### Table: effective hole mass and minimum direct gap for crystals that contain selenium

For 8 crystals that contain selenium I calculated the effective hole mass and minimum direct gap with rSCAN, using VASP 6.6.1, and the following table sets out the results. Before these calculations, the structures had been relaxed with another method, namely PBE.

```json
[
  {"crystal": "MgPbSeS", "structure": "R3m", "hole mass (mₑ)": 0.319, "minimum direct gap (eV)": 1.593},
  {"crystal": "ZnCdSeS", "structure": "Cm", "hole mass (mₑ)": 0.374, "minimum direct gap (eV)": 1.454},
  {"crystal": "Cd7SeS6", "structure": "R3m", "hole mass (mₑ)": 0.446, "minimum direct gap (eV)": 1.066},
  {"crystal": "MgCdSeS", "structure": "P3m1", "hole mass (mₑ)": 0.483, "minimum direct gap (eV)": 1.752},
  {"crystal": "CdPbSe2", "structure": "Pmn2_1", "hole mass (mₑ)": 0.553, "minimum direct gap (eV)": 1.594},
  {"crystal": "RuTeSe", "structure": "Pmn2_1", "hole mass (mₑ)": 0.597, "minimum direct gap (eV)": 1.056},
  {"crystal": "MgGeSeS", "structure": "R3m", "hole mass (mₑ)": 0.699, "minimum direct gap (eV)": 1.450},
  {"crystal": "CdPbSeS", "structure": "Cm", "hole mass (mₑ)": 0.724, "minimum direct gap (eV)": 1.841}
]
```

Here effective hole mass and minimum direct gap do not follow each other in any obvious way.